Computed minimum optical phonon frequency, lattice parameter a and maximum zone-centre phonon frequency without LO shift of crystals of the NiAs type

The table below lists the minimum optical phonon frequency, lattice parameter a and maximum zone-centre phonon frequency without LO shift of 15 crystals of the NiAs type, all calculated with PET-OMAD-S in UPET.

```
crystal	min. optical phonon at Γ (cm⁻¹)	a (Å)	max. phonon at Γ, no LO shift (cm⁻¹)
PdSb	89.35	4.086	197.6
CoAs	154.30	3.522	322.4
NiS	97.10	3.403	285.2
RhBi	108.17	4.106	206.0
TiSn	127.69	3.829	272.6
PdSn	112.48	4.073	217.6
TiSi	170.10	2.866	443.9
MoP	153.62	3.156	448.9
LiAs	-94.80	3.962	586.1
GeSn	67.24	3.955	140.1
TiGe	161.88	3.539	310.1
NbCu	157.11	3.933	299.4
AgAs	74.26	4.018	189.8
NiBi	95.24	4.106	210.5
ZrN	174.42	3.159	629.9
```

On the whole, crystals with a higher maximum zone-centre phonon frequency without LO shift have a smaller lattice parameter a, though there are exceptions. LiAs does not fit this tendency: its maximum zone-centre phonon frequency without LO shift is higher than that of NiS (586.1 cm⁻¹ against 285.2 cm⁻¹), yet its lattice parameter a is larger (3.962 Å against 3.403 Å). Consider the series TiSi 2.866 Å, TiGe 3.539 Å, TiSn 3.829 Å. Only one element changes, moving down its group, and each step brings a larger value of the lattice parameter a. The 3 crystals that contain titanium have a mean lattice parameter a of 3.411 Å, the others one of 3.790 Å.

Where a frequency in the table carries a minus sign, it stands for an imaginary mode. Such a mode indicates that the structure, as given, is not stable.